This table covers 8 crystals of space group C2/m. It gives their formation energy, density of states near the Fermi level and mean nearest-neighbour distance, calculated with PBEsol. The program was GPAW. The mean atomic mass is taken directly from the formula.

\begin{tabular}{lrrrr}
\hline
crystal & formation energy (eV/atom) & mean atomic mass (u) & DOS within 0.2 eV of the Fermi level (states/eV per atom) & mean nearest-neighbour distance (Å) \\
\hline
In2WMoAs2 & 0.1954 & 109.88 & 0.716 & 2.72 \\
Al5Cu3Ag2 & -0.1464 & 54.13 & 0.216 & 2.49 \\
Ni3Sn4 & -0.2986 & 92.99 & 0.407 & 2.57 \\
Al6Cu & -0.0278 & 32.21 & 0.386 & 2.71 \\
Co5NiIr2 & 0.0420 & 92.22 & 1.253 & 2.52 \\
HfMnSi2Pb2 & 0.1896 & 117.33 & 0.622 & 2.70 \\
GePb3 & 0.1048 & 173.56 & 0.537 & 3.09 \\
HfNb4N5 & -1.3503 & 62.01 & 0.389 & 2.17 \\
\hline
\end{tabular}

Of all entries, GePb3 has the largest mean nearest-neighbour distance: 3.09 Å. At the other end is HfNb4N5, with 2.17 Å. In most cases a higher formation energy goes with a larger mean nearest-neighbour distance. This is a tendency, not a law. An exception: In2WMoAs2 has a higher formation energy than GePb3 (0.1954 eV/atom against 0.1048 eV/atom). Its mean nearest-neighbour distance is smaller all the same (2.72 Å against 3.09 Å).